# Calculated band gap and effective hole mass for a set of crystals that contain aluminium

Tabulated are calculated band gap and effective hole mass (r2SCAN, the unnamed code) for 13 crystals that contain aluminium. Geometries come from an earlier relaxation with PBE. The column of mean atomic mass follows directly from each formula.

```
crystal,mean atomic mass (u),band gap (eV),hole mass (mₑ)
Lu4NbAlO10 (Cc),61.23,3.9,4.411
Mg2Al3InO8 (Cm),26.60,3.5,3.667
AlGa3In4O12 (R3),44.37,2.4,3.103
Y2AlGa2InN6 (P1),45.26,2.5,1.511
Zn2Al2CdO6 (R3m),35.74,1.1,1.455
YAlN2 (C2/m),35.98,2.3,1.052
La2ScAlO6 (P4/mmm),44.58,3.4,0.782
Al2GaAs3 (Cm),58.08,1.5,0.254
AlInAsP (R3m),61.92,1.5,0.219
GaAlAs2 (Cm),61.64,1.3,0.212
AlGa2In2As2P3 (Cm),63.88,1.1,0.191
Al5Ga4In3As12 (P1),69.06,1.0,0.190
GaAlSb2 (Cm),85.06,0.6,0.135
```

Among these crystals, Lu4NbAlO10 shows the largest effective hole mass and GaAlSb2 the smallest, with 4.411 mₑ and 0.135 mₑ. Where the effective hole mass is larger, the band gap is usually larger too.

An exception is Zn2Al2CdO6: its effective hole mass is larger than that of Al2GaAs3 (1.455 mₑ against 0.254 mₑ), yet its band gap is smaller (1.1 eV against 1.5 eV). AlGa3In4O12 and La2ScAlO6 also deviate, since AlGa3In4O12 has the larger effective hole mass (3.103 mₑ vs. 0.782 mₑ) but the smaller band gap (2.4 eV vs. 3.4 eV). A mean effective hole mass of 2.684 mₑ holds for the 5 crystals that contain oxygen, compared with 0.470 mₑ for the others.